## Gap between filled and empty levels and defect formation energy of point defects in crystals that contain tin

The following table gives calculated values for the gap between filled and empty levels and defect formation energy of 11 point defects in crystals that contain tin. All values come from PBEsol calculations performed in Quantum ESPRESSO.

```json
[
  {"crystal": "SnO2", "crystal structure": "I4/m", "defect": "Li interstitial, cell of 37 atoms", "gap between filled and empty levels (eV)": 0.00, "defect formation energy (eV)": -2.17},
  {"crystal": "Ge7Sn", "crystal structure": "P3m1", "defect": "Sn vacancy, cell of 31 atoms", "gap between filled and empty levels (eV)": 0.00, "defect formation energy (eV)": 2.12},
  {"crystal": "SnPbO3", "crystal structure": "R3c", "defect": "Pb-on-Sn antisite, cell of 30 atoms", "gap between filled and empty levels (eV)": 1.27, "defect formation energy (eV)": 2.65},
  {"crystal": "Si5SnC6", "crystal structure": "P31m", "defect": "C-on-Si antisite (site 2 of 2), cell of 36 atoms", "gap between filled and empty levels (eV)": 2.18, "defect formation energy (eV)": 3.20},
  {"crystal": "ZnCdSn2O6", "crystal structure": "R3", "defect": "O vacancy (4-fold site), cell of 39 atoms", "gap between filled and empty levels (eV)": 1.22, "defect formation energy (eV)": 3.42},
  {"crystal": "CsRbSnI6", "crystal structure": "F-43m", "defect": "Rb vacancy, cell of 35 atoms", "gap between filled and empty levels (eV)": 0.00, "defect formation energy (eV)": 3.83},
  {"crystal": "TiGe2SnO8", "crystal structure": "Cmmm", "defect": "O vacancy (next to 2 Ge and 1 Ti), cell of 23 atoms", "gap between filled and empty levels (eV)": 0.27, "defect formation energy (eV)": 4.38},
  {"crystal": "HfZn2SnO6", "crystal structure": "R3", "defect": "Sn-on-Hf antisite, cell of 40 atoms", "gap between filled and empty levels (eV)": 2.25, "defect formation energy (eV)": 5.48},
  {"crystal": "Ga2CdSnO6", "crystal structure": "P-3m1", "defect": "Ga vacancy, cell of 29 atoms", "gap between filled and empty levels (eV)": 0.00, "defect formation energy (eV)": 7.11},
  {"crystal": "Mg2SiSnN4", "crystal structure": "I-4", "defect": "Sn vacancy, cell of 31 atoms", "gap between filled and empty levels (eV)": 0.23, "defect formation energy (eV)": 7.65},
  {"crystal": "MgCdSn2O6", "crystal structure": "R3", "defect": "Mg vacancy, cell of 39 atoms", "gap between filled and empty levels (eV)": 0.00, "defect formation energy (eV)": 9.25}
]
```

The values of the gap between filled and empty levels and the defect formation energy vary independently of each other in this table, as far as can be seen. Each defect is taken to be neutral, and its energy is for atoms exchanged with the pure elements.